### Table of crystals with the Heusler structure with maximum zone-centre phonon frequency without LO shift and mean nearest-neighbour distance

Below are 12 crystals with the Heusler structure. The columns give their maximum zone-centre phonon frequency without LO shift and mean nearest-neighbour distance. These values come from EAM calculations in LAMMPS 22 Jul 2025.

```
crystal  max. phonon at Γ, no LO shift (cm⁻¹)  mean nearest-neighbour distance (Å)
FeCoNi2                                273.83                               2.4480
Fe2CoNi                                277.64                               2.4594
FeNi2Pt                                268.61                               2.4636
AlCu2Pt                                295.15                               2.5528
TaFe2W                                 242.07                               2.6098
Al2CoPt                                261.24                               2.6121
AlCu2Au                                236.62                               2.6449
TiTaCu2                                257.60                               2.6578
CuAgPd2                                185.63                               2.6838
ZrAlCu2                                231.65                               2.7048
AgAuPd2                                165.24                               2.7500
TiTaMo2                                243.23                               2.7778
```

Crystals with a higher maximum zone-centre phonon frequency without LO shift mostly have a smaller mean nearest-neighbour distance. This is a tendency, not a strict rule. TiTaMo2 and CuAgPd2 go against this tendency. TiTaMo2 has the higher maximum zone-centre phonon frequency without LO shift, 243.23 cm⁻¹ against 185.63 cm⁻¹. Yet its mean nearest-neighbour distance is larger, 2.7778 Å against 2.6838 Å. Compare also AlCu2Pt with FeCoNi2. The maximum zone-centre phonon frequency without LO shift is higher for AlCu2Pt, at 295.15 cm⁻¹ against 273.83 cm⁻¹. The mean nearest-neighbour distance does not follow. For AlCu2Pt it is 2.5528 Å, and for FeCoNi2 it is 2.4480 Å, so it is larger for AlCu2Pt.